## Values of net spin moment per atom and density of states near the Fermi level in crystals that contain iron

Calculations with r2SCAN, run in the unnamed plane-wave code, provide the net spin moment per atom and density of states near the Fermi level of the 10 crystals that contain iron below.

```
crystal     structure  net moment per atom (μB)  DOS within 0.2 eV of the Fermi level (states/eV per atom)
TaFePb2O6      P4/mmm                       0.5                                                       0.08
KTi2FeO6       P4/mmm                       0.5                                                       0.10
Ba2FePbO6       Fm-3m                       0.4                                                       0.13
FeCo2Pb       Heusler                       1.5                                                       0.17
LaFeO3           R-3c                       1.0                                                       0.17
GaFe3      Cu3Au type                       1.8                                                       0.39
Fe3Ge2          P-6m2                       1.4                                                       0.49
InFe           P6/mmm                       1.2                                                       0.54
FePt3      Cu3Au type                       1.2                                                       0.75
TmInFe2       Heusler                       1.8                                                       2.41
```

- A larger net spin moment per atom generally goes along with a higher density of states near the Fermi level in this table, although the trend is not strict.
- One exception involves GaFe3 and FePt3. The net spin moment per atom of GaFe3 (1.8 μB) exceeds that of FePt3 (1.2 μB), while its density of states near the Fermi level (0.39 states/eV per atom) is lower than that of FePt3 (0.75 states/eV per atom).
- FeCo2Pb and InFe also break the tendency. The net spin moment per atom of FeCo2Pb is larger (1.5 μB against 1.2 μB), but its density of states near the Fermi level is lower, at 0.17 states/eV per atom against 0.54 states/eV per atom.
- Among the crystals that contain oxygen, 4 in number, the net spin moment per atom averages 0.6 μB. Among the rest it averages 1.5 μB.